Worked example with crystals of space group C2/m and their densities

For this exercise we took 6 crystals of space group C2/m and calculated their densities with PBE, using SIESTA 5.4.2. The results are in the table. The mean atomic mass in the table was not a result of the calculations. It followed directly from the chemical formula.

```
crystal  mean atomic mass (u)  density (g/cm³)
Hf                      178.5            14.53
NaPt2I                  135.0             7.79
Sb                      121.8             7.19
Sn                      118.7             6.94
Nb                       92.9             8.44
MnO2                     29.0             4.16
```

As a rule, a higher density went along with a higher mean atomic mass in this table. The rule was a tendency, and it had exceptions. The trend did not hold for every pair. Nb had the higher density (8.44 g/cm³ against 7.19 g/cm³), yet its mean atomic mass (92.9 u) was lower than that of Sb (121.8 u). Each atom in Sb took up 28.11 Å³, while each atom in Nb took up 18.28 Å³. This difference in volume was why Sb was the less dense crystal, even with its heavier atoms, because density is the mean atomic mass over the volume per atom. Of all the crystals, Hf had the highest density (14.53 g/cm³), while MnO2 had the lowest (4.16 g/cm³). With PBE, volumes usually come out slightly larger than measured, and densities therefore slightly too low.